# Table of minimum direct gap and effective electron mass for crystals of three elements

The table below collects the minimum direct gap and effective electron mass for 13 crystals of three elements. Every value comes from an LAK calculation carried out in VASP 6.6.1. The geometries come from an earlier relaxation with PBE and were kept as they were for the present calculations.

```
crystal,minimum direct gap (eV),electron mass (mₑ)
In3AsP2 (I-4m2),1.04,0.074
MgZn2O3 (Cm),2.08,0.267
HfGeO4 (P-4m2),1.77,0.297
AlInO3 (R3c),3.15,0.309
ZnSiO3 (C2/m),3.46,0.338
Si5GeC6 (P31m),3.23,0.373
Al3InO6 (Cm),3.47,0.382
Si3Sn2C5 (P3m1),2.54,0.414
AlB3N4 (R3m),4.99,0.479
LaB3O6 (C2),5.51,0.836
VAlO4 (Cmmm),0.57,1.001
Rb2Pd3S4 (Fddd),1.71,1.039
TiGeO4 (P2_1/c),2.10,1.295
```

The effective electron mass ranges from 0.074 mₑ for In3AsP2 up to 1.295 mₑ for TiGeO4. There is no evident connection between the effective electron mass and the minimum direct gap of the crystals listed here. For the 3 crystals that contain indium, the mean effective electron mass comes to 0.255 mₑ, against 0.634 mₑ for the other entries.